**Defect formation energy and density of states near the Fermi level computed for point defects in crystals that contain tantalum**

The table below gives the defect formation energy and density of states near the Fermi level of 10 point defects in crystals that contain tantalum. All values come from PBE calculations carried out in VASP.

```
crystal	crystal structure	defect	defect formation energy (eV)	DOS within 0.4 eV of the Fermi level (states/eV per atom)
Ti3TaSi4	Pmmm	O interstitial, cell of 33 atoms	-0.96	0.570
Ti3TaSi2Ge2	Pmmm	Ti vacancy (site 1 of 3), cell of 31 atoms	1.59	0.633
TiTaNi4	F-43m	Ti vacancy, cell of 23 atoms	1.98	1.121
TiTaN2	P-3m1	N vacancy, cell of 35 atoms	3.30	0.568
TaNbVN3	P3m1	Ta vacancy, cell of 23 atoms	3.54	0.298
TaMo3N4	P-3m1	C interstitial, cell of 33 atoms	3.89	0.379
Ta2Nb2C3	R3m	Ta vacancy (3-fold site), cell of 27 atoms	4.30	0.468
TaVC2	R-3m	V vacancy, cell of 27 atoms	4.40	0.388
Ta4Nb2CN5	Pm	Nb vacancy (6-fold site), cell of 23 atoms	5.93	0.280
Ba3Ti2TaO9	P-3m1	O vacancy (next to 1 Ta and 1 Ti), cell of 29 atoms	6.09	0.312
```

The defect formation energy spans a range from -0.96 eV for the O interstitial in Ti3TaSi4 to 6.09 eV for the O vacancy in Ba3Ti2TaO9. As a rule, though not without exception, the crystals with the higher density of states near the Fermi level show the lower defect formation energy. One exception concerns the V vacancy in TaVC2 and the Ta vacancy in TaNbVN3: the V vacancy in TaVC2 has the higher density of states near the Fermi level, 0.388 states/eV per atom compared with 0.298 states/eV per atom, but its defect formation energy, 4.40 eV, is higher than the 3.54 eV of the Ta vacancy in TaNbVN3. The 3 crystals that contain carbon have a mean defect formation energy of 4.88 eV, the others one of 2.78 eV.